# The bulk modulus and Young's modulus of crystals of space group P31m from calculations

Below, the table shows the bulk modulus and Young's modulus of 9 crystals of space group P31m, as we calculate them with PBE in GPAW. We obtain the mean atomic mass from the formula, not from the calculations.

| crystal | bulk modulus (GPa) | Young's modulus (GPa) | mean atomic mass (u) |
|---|---|---|---|
| Si2GePb3C6 | 129.87 | 222.14 | 68.54 |
| NaLi2Cu3Cl6 | 33.53 | 21.76 | 36.68 |
| MgZn5O6 | 125.17 | 114.25 | 37.27 |
| NaLi2Ga3Se3S3 | 49.30 | 57.18 | 48.26 |
| Na2LiGa3Se3S3 | 43.74 | 53.95 | 49.60 |
| Si5Sn | 75.65 | 125.60 | 43.19 |
| Na2LiCu3Cl6 | 30.55 | 16.35 | 38.02 |
| Al6As5P | 69.82 | 99.69 | 47.29 |
| Si5SnC6 | 196.41 | 376.97 | 27.60 |

Most crystals follow one pattern here: the higher the Young's modulus, the higher the bulk modulus. Si5Sn does not follow this trend. Its Young's modulus is higher than that of MgZn5O6 (125.60 GPa against 114.25 GPa), but its bulk modulus is lower (75.65 GPa against 125.17 GPa). Taking the 4 crystals that contain sodium as one group, we obtain a mean bulk modulus of 39.28 GPa. The other crystals give 119.38 GPa.